### Summary of computed maximum shift of a host atom and outward shift of the neighbours for aluminium vacancies in crystals that contain nitrogen

The following table contains the calculated maximum shift of a host atom and outward shift of the neighbours for 9 aluminium vacancies in crystals that contain nitrogen. All values were obtained with MACE-MPA-0+D3(BJ) in MACE.

\begin{tabular}{lrrrr}
\hline
crystal & crystal structure & defect & max. shift of a host atom (Å) & mean outward shift of neighbours (Å) \\
\hline
Al5InN6 & Cm & Al vacancy (site 2 of 5), cell of 23 atoms & 0.85 & 0.414 \\
Al3InN4 & P-43m & Al vacancy, cell of 31 atoms & 0.37 & 0.337 \\
Al4GaIn7N12 & P3m1 & Al vacancy (site 1 of 2), cell of 23 atoms & 0.45 & 0.299 \\
InAlN2 & Pmc2\_1 & Al vacancy, cell of 31 atoms & 0.35 & 0.250 \\
ZnAl6SiN8 & Pm & Al vacancy (site 1 of 4), cell of 31 atoms & 0.23 & 0.184 \\
Sc3AlN4 & C2/m & Al vacancy, cell of 31 atoms & 0.18 & 0.175 \\
Al3Ga2InN6 & Pm & Al vacancy (site 2 of 3), cell of 23 atoms & 0.22 & 0.173 \\
AlB2PN2 & Cm & Al vacancy, cell of 35 atoms & 0.44 & 0.026 \\
AlBN2 & R3m & Al vacancy, cell of 63 atoms & 0.10 & 0.001 \\
\hline
\end{tabular}

A tendency was seen for the maximum shift of a host atom to be larger in crystals with a larger outward shift of the neighbours. The trend was broken by the Al vacancy in ZnAl6SiN8 and the Al vacancy in AlB2PN2: although the outward shift of the neighbours was larger for the Al vacancy in ZnAl6SiN8 (0.184 Å) than for the Al vacancy in AlB2PN2 (0.026 Å), the maximum shift of a host atom of the Al vacancy in ZnAl6SiN8 was smaller, at 0.23 Å against 0.44 Å. Averaged over the 5 crystals that contain indium, the maximum shift of a host atom was 0.45 Å, whereas the average over the rest was 0.24 Å.